## Computed mean nearest-neighbour distance, formation energy and bulk modulus, crystals that contain vanadium

The table lists the mean nearest-neighbour distance, formation energy and bulk modulus of 7 crystals that contain vanadium, calculated with PET-OMat-S in UPET.

| crystal | mean nearest-neighbour distance (Å) | formation energy (eV/atom) | bulk modulus (GPa) |
|---|---|---|---|
| YVAs4 (Pmn2_1) | 2.6511 | -0.516 | 88.3 |
| Sc3V3N8 (P-6) | 1.8395 | -1.072 | 124.6 |
| NbV2Zn (Ama2) | 2.5129 | 0.056 | 145.8 |
| VCo6Ge6 (P6/mmm) | 2.4360 | -0.204 | 170.2 |
| VAlC2 (P3m1) | 1.9747 | 0.144 | 171.1 |
| VNi2 (Immm) | 2.5144 | -0.225 | 198.8 |
| TiVCr4C4 (C2/m) | 1.9755 | -0.304 | 203.5 |

YVAs4 has the largest mean nearest-neighbour distance in the table (2.6511 Å), and Sc3V3N8 has the smallest mean nearest-neighbour distance (1.8395 Å). No consistent trend connects the mean nearest-neighbour distances to the bulk moduli in this set.